### Calculated densities of states near the Fermi level for crystals of three elements

Using FLEUR MaX-R8.1 at the PBEsol level, we computed the densities of states near the Fermi level of 14 crystals of three elements. The table collects these results. The crystal structures had been relaxed with r2SCAN before these calculations. Mind that the mean atomic mass was not calculated in the same sense as the other columns: it is fixed by the chemical formula.

```
crystal	DOS within 0.2 eV of the Fermi level (states/eV per atom)	mean atomic mass (u)
TaSiAs (P4/nmm)	0.244	94.65
ZrTiC (R3m)	0.558	50.37
In3Ni2Ag (Cmmm)	0.521	94.95
TlHgBr3 (cubic perovskite)	0.169	128.94
V2FeW (Heusler)	0.623	85.39
TaW3Mo2 (Cm)	0.418	154.06
Hf2Ti3N5 (I4/mmm)	0.392	57.06
LaPtGe (I4_1md)	0.635	135.54
AlCu5Hg2 (I4/mmm)	0.255	93.24
AlGa2Co2 (P-3m1)	0.805	56.86
CuAg2Pb (Pmn2_1)	0.284	121.62
CuPd2Sn (Heusler)	0.392	98.77
HfTa3C4 (C2/m)	0.294	96.17
W2SiGe (Cmmm)	0.670	117.10
```

The density of states near the Fermi level is highest for AlGa2Co2, at 0.805 states/eV per atom, and lowest for TlHgBr3, at 0.169 states/eV per atom. The density of states near the Fermi level does not follow the mean atomic mass in any recognisable way in this set. Averaged over the 3 crystals that contain copper, the density of states near the Fermi level is 0.310 states/eV per atom. For the remaining crystals the average is 0.484 states/eV per atom. Although TaSiAs and In3Ni2Ag agree closely in mean atomic mass (94.65 u and 94.95 u), the density of states near the Fermi level of TaSiAs is 0.244 states/eV per atom and that of In3Ni2Ag is 0.521 states/eV per atom.